Crystals of space group I4/mmm: calculated degree of spin polarisation near the Fermi level, density of states near the Fermi level and Fermi velocity

The degree of spin polarisation near the Fermi level, density of states near the Fermi level and Fermi velocity shown here for 12 crystals of space group I4/mmm were obtained by calculation, with r2SCAN as the method and VASP 6.6.1 as the program. The structures used here were not relaxed with the same method. They had been relaxed earlier with PBEsol. The mean atomic mass is not a calculated result. It follows directly from the formula.

| crystal | degree of spin polarisation (%) | mean atomic mass (u) | DOS within 0.2 eV of the Fermi level (states/eV per atom) | mean Fermi velocity (×10⁵ m/s) |
|---|---|---|---|---|
| Fe2NiPt | 52.5 | 91.37 | 0.559 | 5.16 |
| Fe2Co | 72.2 | 56.87 | 0.884 | 3.56 |
| Ti2Co | 0.1 | 51.56 | 0.736 | 3.54 |
| VPd3 | 47.7 | 92.55 | 0.746 | 3.43 |
| Mn3Ga | 59.8 | 58.63 | 0.544 | 3.54 |
| FePdPt2 | 16.6 | 138.11 | 0.682 | 3.90 |
| Mn3Al | 53.0 | 47.95 | 0.649 | 3.19 |
| CoNi3 | 76.8 | 58.75 | 1.149 | 2.83 |
| FeNi3 | 68.1 | 57.98 | 0.858 | 2.83 |
| Fe2CoNi | 71.8 | 57.33 | 0.925 | 3.27 |
| TiAu2 | 45.4 | 147.27 | 0.451 | 3.15 |
| Fe2Pd | 64.7 | 72.70 | 0.798 | 3.67 |

- The highest degree of spin polarisation near the Fermi level in the table belongs to CoNi3, at 76.8 %, and the lowest to Ti2Co, at 0.1 %.
- The density of states near the Fermi level and the degree of spin polarisation near the Fermi level tend to move together. A higher density of states near the Fermi level usually comes with a higher degree of spin polarisation near the Fermi level, but not in every case.
- One exception is Ti2Co compared with Mn3Ga. Although the density of states near the Fermi level of Ti2Co is higher, at 0.736 states/eV per atom against 0.544 states/eV per atom, its degree of spin polarisation near the Fermi level of 0.1 % is lower than the 59.8 % of Mn3Ga.
- Grouping by whether they contain nickel, we find a mean degree of spin polarisation near the Fermi level of 67.3 % for the 4 that do and 44.9 % for those that do not.